## Computed values of mean nearest-neighbour distance and energy above the bulk: single layers

Values of mean nearest-neighbour distance and energy above the bulk are given for 13 single layers. All were calculated with PET-OMat-S+D3(BJ) in UPET 0.3.1.

```
crystal       mean nearest-neighbour distance (Å)  energy above the bulk (J/m²)
Mg2ZnCl6                                   2.4904                          0.20
ZrSe2                                      2.6917                          0.45
BiSb3Te5Se                                 2.9692                          0.40
Cd2HgCl6                                   2.6647                          0.19
CdHgCl4                                    2.6715                          0.19
GaSb3Te2SeS3                               2.6671                          0.38
ZrHf2S6                                    2.5434                          0.41
In4TeSe2S                                  2.6464                          0.30
VBiC2                                      2.0224                          0.63
WMoTe4                                     2.7219                          0.58
HfTiS4                                     2.4522                          0.44
Sc2BiSbTe6                                 2.9299                          0.51
In2BiSbTe6                                 2.9618                          0.44
```

- Of all entries, BiSb3Te5Se has the largest mean nearest-neighbour distance, 2.9692 Å, and VBiC2 the smallest mean nearest-neighbour distance, 2.0224 Å.
- The data give no consistent trend of energy above the bulk with mean nearest-neighbour distance.
- Although Cd2HgCl6 and GaSb3Te2SeS3 are close in mean nearest-neighbour distance, at 2.6647 Å and 2.6671 Å, they differ clearly in energy above the bulk, at 0.19 J/m² and 0.38 J/m².